**Minimum direct gaps for a set of crystals that contain hafnium**

The table lists minimum direct gaps for 14 crystals that contain hafnium, calculated with PBE0@PBE in GPAW 26.7.0. Before the property calculations, each structure was relaxed with PBE. The mean atomic mass is given by the formula rather than calculated.

| crystal | mean atomic mass (u) | minimum direct gap (eV) |
|---|---|---|
| HfSnTe4 (I-4) | 134.6 | 1.893 |
| HfGeTe4 (Cmc2_1) | 126.9 | 1.589 |
| ZrHfSe4 (Pmmn) | 97.6 | 1.856 |
| Ba2Hf2SO5 (Pmmm) | 74.4 | 4.419 |
| HfSnS4 (I4_1/a) | 70.9 | 1.968 |
| Ba2CaHf3O9 (P4/mmm) | 66.3 | 6.364 |
| Hf3SnO8 (P-4m2) | 65.2 | 4.688 |
| HfSnO4 (Cmmm) | 60.2 | 4.665 |
| HfZnO3 (R3c) | 58.4 | 5.903 |
| Sr2HfSnO6 (Fm-3m) | 56.8 | 6.204 |
| ZrHfO4 (I4_1/a) | 55.6 | 7.038 |
| Zr2HfO6 (Immm) | 50.8 | 6.220 |
| HfSiSnO6 (P2) | 46.8 | 5.888 |
| HfSiO4 (I4_1/amd) | 45.1 | 8.414 |

The minimum direct gap is largest for HfSiO4 (8.414 eV) and smallest for HfGeTe4 (1.589 eV). A larger minimum direct gap generally goes with a lower mean atomic mass here, though not in every case. An exception: Ba2CaHf3O9 has a larger minimum direct gap than HfSiSnO6 (6.364 eV against 5.888 eV), yet its mean atomic mass is higher (66.3 u against 46.8 u).